Formation energy, minimum optical phonon frequency, minimum direct gap and maximum zone-centre phonon frequency without LO shift computed for crystals of space group R3m

For 9 crystals of space group R3m, the table gives the formation energy, minimum optical phonon frequency, minimum direct gap and maximum zone-centre phonon frequency without LO shift as calculated in the unnamed code at the r2SCAN+D4 level.

| crystal | formation energy (eV/atom) | min. optical phonon at Γ (cm⁻¹) | minimum direct gap (eV) | max. phonon at Γ, no LO shift (cm⁻¹) |
|---|---|---|---|---|
| AgBiSbI | −0.20 | 36.2 | 1.16 | 157.9 |
| AgBiAsI | −0.20 | 41.0 | 1.25 | 183.3 |
| BiSbSe3 | −0.35 | 44.2 | 0.44 | 198.0 |
| In2TeSe | −0.54 | 37.0 | 0.61 | 212.6 |
| AgBiPI | −0.14 | 45.2 | 1.34 | 259.8 |
| In2AsP | −0.37 | 48.4 | 0.53 | 309.0 |
| GaSe | −0.68 | 59.4 | 1.48 | 309.9 |
| Ga2AsP | −0.48 | 72.9 | 1.53 | 361.9 |
| Al2AsP | −0.67 | 95.7 | 2.62 | 426.8 |

Compared pair by pair, the crystal whose maximum zone-centre phonon frequency without LO shift is higher usually has the lower formation energy. AgBiPI and BiSbSe3 go against this tendency. AgBiPI has the higher maximum zone-centre phonon frequency without LO shift (259.8 cm⁻¹ against 198.0 cm⁻¹), yet its formation energy is higher: −0.14 eV/atom against −0.35 eV/atom. In2AsP and In2TeSe also go against the tendency. With 309.0 cm⁻¹, In2AsP has a higher maximum zone-centre phonon frequency without LO shift than In2TeSe with 212.6 cm⁻¹. Its formation energy is nevertheless higher: −0.37 eV/atom against −0.54 eV/atom. With a maximum zone-centre phonon frequency without LO shift of 309.0 cm⁻¹ for In2AsP and 309.9 cm⁻¹ for GaSe, the two are close, yet their formation energies differ: −0.37 eV/atom against −0.68 eV/atom. The formation energy ranges from −0.68 eV/atom for GaSe to −0.14 eV/atom for AgBiPI.